Computed values of formation energies for crystals that contain tellurium

For 10 crystals that contain tellurium, the formation energies were calculated with rev-vdW-DF2, using Quantum ESPRESSO 7.5. The results are given in the table below. Unlike the other columns, the mean atomic mass is not calculated but taken from the formula.

```
crystal	structure	formation energy (eV/atom)	mean atomic mass (u)
BiSb3Te4Se2	R3m	-0.1946	124
Re4Te2SeS5	P3m1	-0.1925	103
Hf4Te2SeS5	P3m1	-1.2583	101
TiSnTe2Se2	Pm	-0.5557	97
Nb3WTeSe4S3	Cm	-0.8573	84
Al2TeSe	R3m	-0.5338	65
Sb2Te5	C2/m	0.0226	126
Mo4Te2SeS5	Cm	-0.7647	73
SiBiTe3	P-31m	-0.1756	124
BiSb5Te7Se2	Cm	-0.1673	125
```

The formation energy broadly follows the mean atomic mass: where the mean atomic mass is higher, the formation energy is mostly higher too. One exception concerns Hf4Te2SeS5 and Al2TeSe. The mean atomic mass is higher for Hf4Te2SeS5 (101 u) than for Al2TeSe (65 u), while the formation energy of Hf4Te2SeS5, at -1.2583 eV/atom, is lower than that of Al2TeSe, at -0.5338 eV/atom. Among the crystals listed, 3 contain antimony. Their mean formation energy is -0.1131 eV/atom, compared with -0.6197 eV/atom for the rest.